Below you'll find the maximum gap near the Fermi level and maximum atomic spin moment of 8 bismuth vacancies. Everything was calculated in GPAW at the PBEsol level.

\begin{tabular}{lrrrr}
\hline
crystal & crystal structure & defect & max. gap near the Fermi level (eV) & max. spin moment of an atom (μB) \\
\hline
BiAsO4 & I4\_1/a & Bi vacancy, cell of 23 atoms & 2.85 & 0.083 \\
ScAlBi2O6 & R3 & Bi vacancy (site 2 of 2), cell of 29 atoms & 2.73 & 0.096 \\
Al4Bi2O9 & Pbam & Bi vacancy, cell of 29 atoms & 2.98 & 0.287 \\
SrBi2Te4 & – & Bi vacancy, sheet, cell of 27 atoms & 0.96 & 0.292 \\
InBiBr6 & – & Bi vacancy, sheet, cell of 31 atoms & 1.89 & 0.331 \\
CoSnBi2O6 & R3 & Bi vacancy (site 2 of 2), cell of 29 atoms & 0.31 & 2.819 \\
AlFeBi2O6 & R3 & Bi vacancy (site 2 of 2), cell of 39 atoms & 0.38 & 3.667 \\
LaFeBi2O6 & R3 & Bi vacancy (3-fold site), cell of 29 atoms & 0.34 & 3.887 \\
\hline
\end{tabular}

Maximum gap near the Fermi level and maximum atomic spin moment mostly pull in opposite directions in this table. The Bi vacancy in Al4Bi2O9 and the Bi vacancy in BiAsO4 don't follow the trend. The maximum gap near the Fermi level of the Bi vacancy in Al4Bi2O9 is 2.98 eV, that of the Bi vacancy in BiAsO4 2.85 eV, yet the Bi vacancy in Al4Bi2O9 has the larger maximum atomic spin moment: 0.287 μB against 0.083 μB. The largest maximum gap near the Fermi level in the table belongs to the Bi vacancy in Al4Bi2O9, at 2.98 eV, and the smallest to the Bi vacancy in CoSnBi2O6, at 0.31 eV.